# Elastic constant C12 and volume per atom for crystals that contain indium

The data set covers 17 crystals that contain indium. Their elastic constant C12 and volume per atom are computed values, from PET-OMat-S calculations run in UPET.

```json
[
  {"crystal": "NaYInAg", "structure": "P4mm", "C12 (GPa)": 25, "volume per atom (Å³)": 25.5},
  {"crystal": "InAs", "structure": "Pa-3", "C12 (GPa)": 29, "volume per atom (Å³)": 27.0},
  {"crystal": "In8SbAs2P5", "structure": "R3m", "C12 (GPa)": 33, "volume per atom (Å³)": 28.4},
  {"crystal": "In4SbAs2P", "structure": "P-42m", "C12 (GPa)": 35, "volume per atom (Å³)": 30.5},
  {"crystal": "In7AsP6", "structure": "R3m", "C12 (GPa)": 37, "volume per atom (Å³)": 26.9},
  {"crystal": "KIn2AsC", "structure": "P4mm", "C12 (GPa)": 37, "volume per atom (Å³)": 27.2},
  {"crystal": "Sc3InC", "structure": "Pm-3m", "C12 (GPa)": 42, "volume per atom (Å³)": 18.9},
  {"crystal": "In7Mo", "structure": "Im-3m", "C12 (GPa)": 47, "volume per atom (Å³)": 24.2},
  {"crystal": "In2Ni", "structure": "antifluorite", "C12 (GPa)": 51, "volume per atom (Å³)": 20.2},
  {"crystal": "InAuSn2", "structure": "Heusler", "C12 (GPa)": 58, "volume per atom (Å³)": 24.9},
  {"crystal": "GaIn2As2P5", "structure": "R3m", "C12 (GPa)": 67, "volume per atom (Å³)": 24.0},
  {"crystal": "Mn3InC", "structure": "Pm-3m", "C12 (GPa)": 68, "volume per atom (Å³)": 12.0},
  {"crystal": "ZrTaInC", "structure": "P-6m2", "C12 (GPa)": 73, "volume per atom (Å³)": 17.0},
  {"crystal": "Cr4GaIn", "structure": "P4/nmm", "C12 (GPa)": 75, "volume per atom (Å³)": 13.7},
  {"crystal": "Ga3In3WO12", "structure": "R3", "C12 (GPa)": 89, "volume per atom (Å³)": 11.8},
  {"crystal": "InCoNi", "structure": "P6_3/mmc", "C12 (GPa)": 157, "volume per atom (Å³)": 14.0},
  {"crystal": "MgTiIn2N4", "structure": "P-6m2", "C12 (GPa)": 170, "volume per atom (Å³)": 13.6}
]
```

Crystals with a higher elastic constant C12 generally have a smaller volume per atom, although the pattern is not without exceptions. One counter-example is In4SbAs2P, whose elastic constant C12 of 35 GPa is higher than the 25 GPa of NaYInAg. Even so, its volume per atom is larger, at 30.5 Å³ compared with 25.5 Å³. Splitting the table, the 6 crystals that contain arsenic average 27.3 Å³ in volume per atom, and the remainder 17.8 Å³.